This table contains 8 bismuth-doped crystals. Their substitution energy, change in volume per atom and distance to the site's neighbours were not taken from experiment but calculated with PBE in VASP 6.6.1.

<table>
<tr><th>crystal</th><th>crystal structure</th><th>defect</th><th>substitution energy (eV)</th><th>change in volume (%)</th><th>mean distance to neighbours (Å)</th></tr>
<tr><td>GeSb4Te4</td><td>P-3m1</td><td>Bi-doped, cell of 36 atoms</td><td>-0.23</td><td>0.54</td><td>3.165</td></tr>
<tr><td>NiS</td><td>rock salt</td><td>Bi-doped, cell of 28 atoms</td><td>0.84</td><td>6.51</td><td>2.817</td></tr>
<tr><td>ZnS</td><td>wurtzite</td><td>Bi-doped, cell of 36 atoms</td><td>3.69</td><td>2.85</td><td>2.638</td></tr>
<tr><td>MgHf2IN3</td><td>P4/mmm</td><td>Bi-doped, cell of 28 atoms</td><td>6.48</td><td>2.10</td><td>2.389</td></tr>
<tr><td>HfN</td><td>rock salt</td><td>Bi-doped, cell of 32 atoms</td><td>7.57</td><td>2.76</td><td>2.382</td></tr>
<tr><td>SrSnN2</td><td>P4/nmm</td><td>Bi-doped, cell of 32 atoms</td><td>2.05</td><td>1.96</td><td>2.282</td></tr>
<tr><td>CdSn5O6</td><td>Pmm2</td><td>Bi-doped, cell of 24 atoms</td><td>0.82</td><td>-1.97</td><td>2.250</td></tr>
<tr><td>Ir3WO8</td><td>Immm</td><td>Bi-doped, cell of 24 atoms</td><td>-0.50</td><td>4.61</td><td>2.241</td></tr>
</table>

Among the listed crystals, the distance to the site's neighbours of Bi-doped GeSb4Te4 is largest and that of Bi-doped Ir3WO8 is smallest, with 3.165 Å and 2.241 Å respectively. The substitution energy and the distance to the site's neighbours appear to be unrelated for the crystals listed here. All defects are treated as neutral. Their energies refer to atoms exchanged with the pure elements.